## Band gaps of crystals of space group R3m that contain phosphorus

For 10 crystals of space group R3m that contain phosphorus, band gaps were calculated with PBE, using ABINIT 10.8.3. The mean atomic mass follows directly from the composition and was not calculated.

\begin{tabular}{lrr}
\hline
crystal & band gap (eV) & mean atomic mass (u) \\
\hline
Ga2SbP & 0.000 & 73.0 \\
In4AsP2N & 0.000 & 76.3 \\
In4Sb2AsP & 0.000 & 101.1 \\
GaIn3As2P2 & 0.000 & 78.2 \\
InBP2 & 0.000 & 46.9 \\
Al4SbP3 & 0.157 & 40.3 \\
Al5Sb2P3 & 0.446 & 47.1 \\
GaBP2 & 0.482 & 35.6 \\
AlBP2 & 0.578 & 24.9 \\
Al4InAs2P3 & 1.354 & 46.6 \\
\hline
\end{tabular}

Where the band gap is larger, the mean atomic mass is usually lower. Compare Al4InAs2P3 and GaBP2: the band gap is larger for Al4InAs2P3 (1.354 eV, against 0.482 eV), but the mean atomic mass is higher (46.6 u, against 35.6 u). AlBP2 0.578 eV, GaBP2 0.482 eV, InBP2 0.000 eV: only one element changes, down the group, and the band gap drops with each step. Mean band gap: 0.634 eV for the 4 crystals that contain aluminium, 0.080 eV for the rest.